## Calculated density and lattice parameter a for crystals of space group F-43m that contain iridium

Below are 11 crystals of space group F-43m that contain iridium with their density and lattice parameter a. All values were calculated in SIESTA at the LDA level.

```
crystal   density (g/cm³)  a (Å)
MgTiGaIr            9.604  6.136
SrTiGaIr            9.649  6.492
BaTiGaIr           10.010  6.670
LiCoIrSi           11.017  5.567
TiZnGaIr           11.220  6.056
TiCu4Ir            11.439  6.596
TiMnIrGe           11.838  5.909
HfAlIrRu           14.047  6.178
HfMnIrGe           14.648  6.091
HfInIrRu           15.162  6.358
HfTlIrRu           17.022  6.414
```

HfTlIrRu has the highest density, at 17.022 g/cm³. MgTiGaIr has the lowest, at 9.604 g/cm³. No clear trend links the density to the lattice parameter a here. Mean density: 15.220 g/cm³ for the 4 crystals that contain hafnium, 10.682 g/cm³ for the rest. For TiZnGaIr and HfMnIrGe the lattice parameter a is almost equal (6.056 Å, 6.091 Å), while the density is 11.220 g/cm³ for the first and 14.648 g/cm³ for the second.